# Table: minimum direct gap and mean nearest-neighbour distance of films that contain magnesium

Below are the minimum direct gap and mean nearest-neighbour distance of 18 films that contain magnesium. None of these values is measured: each was calculated with PBE, using VASP.

| crystal | crystal structure | film | minimum direct gap (eV) | mean nearest-neighbour distance (Å) |
|---|---|---|---|---|
| MgS(10-10) | P6_3mc | 7.0 Å | 2.88 | 2.397 |
| KMgAs(100) | P4/nmm | 9.2 Å | 0.92 | 2.882 |
| MgCdTe2(11-20) | R3m | 7.0 Å | 1.84 | 2.785 |
| Mg3Zn2Cd3O8(100) | – | 8 Å, Cd at the surface | 1.38 | 2.122 |
| MgNb2O6(100) | P-42_1m | 4.8 Å | 3.99 | 1.858 |
| MgTe(10-10) | – | 7 Å, Te at the surface | 1.88 | 2.935 |
| Mg3Br4F2(100) | I4/mmm | 7.8 Å | 3.87 | 2.277 |
| Mg4ZnS5(100) | C2/m | 15.9 Å | 1.29 | 2.460 |
| BaMg2P2(11-20) | P-3m1 | 13.2 Å | 1.55 | 2.709 |
| MgZn2O3(010) | Imm2 | 9.8 Å | 1.76 | 1.946 |
| Mg2SeS(11-20) | R3m | 10.3 Å | 2.80 | 2.464 |
| MgPbTeSe(11-20) | R3m | 6.4 Å | 0.79 | 2.752 |
| Mg3TeSeS(11-20) | P3m1 | 4.3 Å | 3.09 | 2.484 |
| MgHgS2(11-20) | R3m | 6.2 Å | 1.82 | 2.433 |
| Mg3Te2Se(10-10) | P6_3mc | 3.9 Å | 2.64 | 2.630 |
| MgC2(001) | I4/mmm | 14.1 Å | 2.42 | 1.570 |
| MgSnN2(11-20) | P3m1 | 8.6 Å | 0.20 | 2.034 |
| Mg3ZnO4(100) | I4/mmm | 10.7 Å | 2.79 | 2.116 |

The largest minimum direct gap here is that of MgNb2O6(100), 3.99 eV, and the smallest is found for MgSnN2(11-20), 0.20 eV. No clear trend links the mean nearest-neighbour distance to the minimum direct gap in these results. Mg4ZnS5(100) and Mg3TeSeS(11-20) have nearly the same mean nearest-neighbour distance (2.460 Å and 2.484 Å), but clearly different values of minimum direct gap: 1.29 eV and 3.09 eV.